Calculated longitudinal speed of sound, Young's modulus, bulk modulus and volume per atom across crystals that contain tungsten

Here we have 15 crystals that contain tungsten. Their longitudinal speed of sound, Young's modulus, bulk modulus and volume per atom were computed with PBEsol, using VASP 6.6.1.

| crystal | longitudinal speed of sound (km/s) | Young's modulus (GPa) | bulk modulus (GPa) | volume per atom (Å³) |
|---|---|---|---|---|
| WMo2C3 (P-6m2) | 8.1 | 650.1 | 385 | 10.22 |
| WN2 (P-6m2) | 7.5 | 594.1 | 379 | 9.45 |
| AlIr2W (P4/mmm) | 5.5 | 440.2 | 299 | 14.06 |
| CrW3 (Fm-3m) | 5.4 | 372.1 | 309 | 14.68 |
| CrW (CsCl type) | 5.8 | 358.4 | 305 | 13.44 |
| VW3 (Fm-3m) | 5.3 | 336.9 | 296 | 15.01 |
| GaW3C (Pm-3m) | 5.4 | 302.1 | 280 | 13.97 |
| TaW3 (P4_2/mmc) | 4.9 | 301.1 | 291 | 16.39 |
| RuWO4 (P-42_1m) | 7.0 | 289.7 | 291 | 10.74 |
| TaWN (P3m1) | 5.3 | 283.9 | 319 | 12.66 |
| WO3 (P4/nmm) | 6.8 | 255.0 | 188 | 13.93 |
| SrWO4 (I4_1/a) | 4.2 | 83.5 | 72 | 14.49 |
| BeWO4 (F-43m) | 5.9 | 76.3 | 87 | 20.05 |
| WPbO4 (I4_1/a) | 3.6 | 67.7 | 75 | 14.82 |
| ScInW2O8 (P-3m1) | 3.5 | 46.4 | 39 | 17.81 |

If you compare crystals two at a time, the one with the higher bulk modulus mostly also has the higher Young's modulus. The tendency does not hold for TaWN compared with VW3. Although the bulk modulus of TaWN is higher, at 319 GPa against 296 GPa, its Young's modulus of 283.9 GPa is lower than the 336.9 GPa of VW3. The highest bulk modulus in the table belongs to WMo2C3 (385 GPa), the lowest to ScInW2O8 (39 GPa).